For 8 crystals with the antifluorite structure, the lattice parameter a and minimum optical phonon frequency were calculated with r2SCAN using VASP, and the results are gathered in the following table.

```
crystal	a (Å)	min. optical phonon at Γ (cm⁻¹)
Na2S	6.49	224
Pd2Si	5.69	188
In2Cu	6.30	123
Cd2Pt	6.40	122
Sn2C	6.31	-146
In2Ge	6.83	97
Pt2Si	5.70	162
Mg2Sn	6.75	194
```

In this table, the lattice parameter a and the minimum optical phonon frequency do not appear to be related in any clear way.

Imaginary phonon frequencies appear in the table as negative numbers. Their occurrence signals that the structure in this particular form is not stable.